# Computed maximum atomic spin moment and band gap on the k-point mesh of crystals of four elements

The table lists 13 crystals of four elements together with their maximum atomic spin moment and band gap on the k-point mesh, calculated with r2SCAN in VASP 6.6.1. The structures used here are those obtained earlier by relaxation with PBE+U. Zero stands for any gap under 0.1 eV. Unlike the other columns, the mean atomic mass is obtained from the formula and not from calculation.

```
crystal	structure	mean atomic mass (u)	max. spin moment of an atom (μB)	gap on the k-point mesh (eV)
V2Ag3SbO6	C2/m	53.6	1.77	0.0
Ba3Mn2RuO9	Cm	51.1	3.55	0.8
Sr4TaMnO8	Cmmm	51.0	3.72	0.7
Sr2MnIn3O8	P2_1	50.2	3.66	1.0
SrLa2Fe2O7	I4mm	49.1	3.97	1.6
CrFe3Ag4O8	C2/m	48.7	4.08	0.4
Ta2V2Ni2O9	P-3c1	48.3	2.48	1.0
FeNiAs2O8	Pc	32.7	4.07	1.4
MgV8Fe3O16	P-4m2	30.5	3.73	0.0
KCoNiF6	Imma	30.1	3.19	0.2
Mn3SnP4O16	Pm	27.6	4.48	0.0
LiZnFeF6	P-31c	26.9	4.29	2.7
CaLiFeF6	P-31c	24.1	4.29	2.9
```

A higher mean atomic mass goes, as a rule, with a smaller maximum atomic spin moment. Of SrLa2Fe2O7 and KCoNiF6, it is SrLa2Fe2O7 that has the higher mean atomic mass (49.1 u, against 30.1 u for KCoNiF6). Its maximum atomic spin moment, however, is larger: 3.97 μB against 3.19 μB. Although the mean atomic mass of SrLa2Fe2O7 (49.1 u) is close to that of Ta2V2Ni2O9 (48.3 u), their maximum atomic spin moment differs markedly: 3.97 μB against 2.48 μB.